Listed below are 15 crystals of space group C2 that contain nitrogen with their Poisson's ratio, Debye temperature and mean nearest-neighbour distance, calculated in MACE at the MACE-MPA-0 level. Calculations of this kind do not show whether all of these crystals can be made. Some exist only on paper.

```
crystal,Poisson's ratio,elastic Debye temperature (K),mean nearest-neighbour distance (Å)
Si3Ge3N8,0.266,758,1.78
Hf3Si3N8,0.349,405,1.80
ZrHf2Si2GeN8,0.318,455,1.82
Ti2Cr6CN3,0.306,525,1.94
Ti7CrCN3,0.260,621,2.04
ZrHfTi2Cr2N6,0.311,545,2.09
Ti5NbC2N2,0.291,649,2.10
HfTi5C2N2,0.285,575,2.11
ZrTi5C2N2,0.291,621,2.12
ZrHfTi4N6,0.277,648,2.14
Ga5Sb2AsN2,0.311,256,2.19
Ga5Sb3N2,0.327,230,2.21
TaNbN2,0.313,585,2.22
Zr3Hf2VN6,0.282,539,2.23
TaNb7C4N4,0.350,530,2.24
```

As a tendency, the crystals with the higher Poisson's ratios have the lower Debye temperatures. TaNb7C4N4 and Ga5Sb2AsN2 depart from this tendency. The Poisson's ratio of TaNb7C4N4 is higher (0.350 against 0.311), but its Debye temperature is higher (530 K against 256 K). A mean Poisson's ratio of 0.289 is found for the 7 crystals that contain titanium, compared with 0.315 for the rest. The Poisson's ratio of Ga5Sb2AsN2, 0.311, is close to that of TaNbN2, 0.313. Their Debye temperatures differ clearly: 256 K against 585 K. In the table, the Poisson's ratio of TaNb7C4N4 (0.350) is the highest, and that of Ti7CrCN3 (0.260) the lowest.